Calculated values only: formation energy and volume per atom of 11 crystals that contain beryllium, obtained with the unnamed code at the HSE06 level.

| crystal | formation energy (eV/atom) | volume per atom (Å³) |
|---|---|---|
| MgBe7C4 (P-43m) | −0.0694 | 7.47 |
| BeGeN2 (I-42d) | −0.6797 | 9.13 |
| BeCu3O4 (P-43m) | −0.8214 | 9.88 |
| Be2GeSnAs4 (I-4) | −0.2509 | 20.91 |
| MgBeSi2As4 (I-4) | −0.3093 | 21.12 |
| BeAg2SnS4 (I-4) | −0.5449 | 21.31 |
| MgBeGe2As4 (I-4) | −0.2645 | 22.16 |
| ZnBeTeSe (P1) | −0.6486 | 22.78 |
| Be4CdTe5 (I-4m2) | −0.4797 | 24.60 |
| MgBePb2As4 (I-4) | −0.1478 | 25.96 |
| BeCd4Te4Se (R3m) | −0.5506 | 31.38 |

Plotted against each other, volume per atom and formation energy show no clear pattern for these crystals. Averaged over the 3 crystals that contain tellurium, the volume per atom is 26.25 Å³, against 17.24 Å³ for the rest. At 31.38 Å³, the volume per atom of BeCd4Te4Se is the largest in the set, while MgBe7C4 sits at the bottom with 7.47 Å³.